Results for films with (110) faces that contain ruthenium: work function, mean nearest-neighbour distance, surface energy and density of states near the Fermi level

Using SIESTA 5.4.2 with PBE, we calculated the work function, mean nearest-neighbour distance, surface energy and density of states near the Fermi level of 7 films with (110) faces that contain ruthenium. The table summarizes the values.

```
crystal       crystal structure    film  work function (eV)  mean nearest-neighbour distance (Å)  surface energy (J/m²)  DOS within 0.2 eV of the Fermi level (states/eV per atom)
NiRuGe2(110)             P4/mmm   8.5 Å                 4.5                               2.5406                   0.80                                                        0.7
HgRu2Si(110)             P4/mmm   4.1 Å                 4.3                               2.5829                   1.92                                                        1.8
AlRu(110)             CsCl type   8.4 Å                 4.5                               2.5928                   2.34                                                        0.9
TiRu(110)             CsCl type   6.5 Å                 4.2                               2.6235                   2.71                                                        0.7
NiRu(110)                P4/mmm  12.8 Å                 4.5                               2.5445                   2.73                                                        1.6
Ru(110)                     fcc   9.4 Å                 4.0                               2.5969                   2.95                                                        1.4
IrRu(110)                P4/mmm  11.4 Å                 4.9                               2.6380                   3.33                                                        1.3
```

At the upper end of the surface energy values is IrRu(110), with 3.33 J/m². At the lower end is NiRuGe2(110), with 0.80 J/m². In most cases, a higher surface energy goes together with a larger mean nearest-neighbour distance. Compare NiRu(110) and AlRu(110): the surface energy is higher for NiRu(110) (2.73 J/m² as opposed to 2.34 J/m²), yet the mean nearest-neighbour distance of NiRu(110) is smaller, at 2.5445 Å against 2.5928 Å.